Films that contain molybdenum: calculated mean nearest-neighbour distance and surface energy

The table lists the mean nearest-neighbour distance and surface energy of 11 films that contain molybdenum. All values were calculated with EAM in LAMMPS.

```json
[
  {"crystal": "NiMo(110)", "crystal structure": "P4/nmm", "film": "11.1 Å", "mean nearest-neighbour distance (Å)": 2.55, "surface energy (J/m²)": 1.93},
  {"crystal": "TiFe2Mo(110)", "crystal structure": "P4/mmm", "film": "4.2 Å", "mean nearest-neighbour distance (Å)": 2.56, "surface energy (J/m²)": 1.98},
  {"crystal": "Ta2CoMo(110)", "crystal structure": "Heusler", "film": "4.4 Å", "mean nearest-neighbour distance (Å)": 2.60, "surface energy (J/m²)": 2.00},
  {"crystal": "FePt2Mo(110)", "crystal structure": "P4/mmm", "film": "5.7 Å", "mean nearest-neighbour distance (Å)": 2.64, "surface energy (J/m²)": 2.39},
  {"crystal": "WMo3(110)", "crystal structure": "P4/mmm", "film": "4.5 Å", "mean nearest-neighbour distance (Å)": 2.68, "surface energy (J/m²)": 2.27},
  {"crystal": "TiMo(001)", "crystal structure": "P2_1/m", "film": "15.2 Å", "mean nearest-neighbour distance (Å)": 2.69, "surface energy (J/m²)": 1.68},
  {"crystal": "W2Mo3(100)", "crystal structure": "C2/m", "film": "12.9 Å", "mean nearest-neighbour distance (Å)": 2.70, "surface energy (J/m²)": 2.54},
  {"crystal": "TiMo2(010)", "crystal structure": "Fmmm", "film": "9.1 Å", "mean nearest-neighbour distance (Å)": 2.73, "surface energy (J/m²)": 1.90},
  {"crystal": "Ta2W3Mo(010)", "crystal structure": "Cmm2", "film": "9.1 Å", "mean nearest-neighbour distance (Å)": 2.74, "surface energy (J/m²)": 2.28},
  {"crystal": "TiTaMo2(010)", "crystal structure": "Imm2", "film": "6.7 Å", "mean nearest-neighbour distance (Å)": 2.75, "surface energy (J/m²)": 1.95},
  {"crystal": "TaMo(110)", "crystal structure": "CsCl type", "film": "18.1 Å", "mean nearest-neighbour distance (Å)": 2.77, "surface energy (J/m²)": 2.16}
]
```

The surface energy of W2Mo3(100) is 2.54 J/m², the highest in the table. The surface energy of TiMo(001) is 1.68 J/m², the lowest. For these crystals, the surface energy and the mean nearest-neighbour distance appear unrelated. If only the 3 crystals that contain tungsten are counted, the mean surface energy is 2.36 J/m². The other crystals give a mean of 2.00 J/m².